## Survey of Fermi velocity, lattice parameter c and mean nearest-neighbour distance across crystals of space group R-3m that contain carbon

The Fermi velocity, lattice parameter c and mean nearest-neighbour distance tabulated here were calculated for 6 crystals of space group R-3m that contain carbon. The calculations used PBE and were run in GPAW 26.7.0.

| crystal | mean Fermi velocity (×10⁵ m/s) | c (Å) | mean nearest-neighbour distance (Å) |
|---|---|---|---|
| TiVC2 | 4.0 | 14.737 | 2.112 |
| TaVC2 | 4.8 | 14.899 | 2.154 |
| HfTiC2 | 5.8 | 15.559 | 2.235 |
| TiTaC2 | 6.6 | 15.249 | 2.201 |
| ZrTaC2 | 7.2 | 15.923 | 2.271 |
| HfTaC2 | 7.4 | 15.841 | 2.266 |

Crystals with a higher Fermi velocity tend, on the whole, to have a larger lattice parameter c as well. An exception is TiTaC2 compared with HfTiC2: although the Fermi velocity of TiTaC2 is higher (6.6 ×10⁵ m/s against 5.8 ×10⁵ m/s), its lattice parameter c is smaller (15.249 Å against 15.559 Å). Moving down the group within the series TiTaC2 6.6 ×10⁵ m/s, ZrTaC2 7.2 ×10⁵ m/s, HfTaC2 7.4 ×10⁵ m/s, the Fermi velocity goes up each time. The highest Fermi velocity in the table belongs to HfTaC2 (7.4 ×10⁵ m/s). The lowest Fermi velocity belongs to TiVC2 (4.0 ×10⁵ m/s).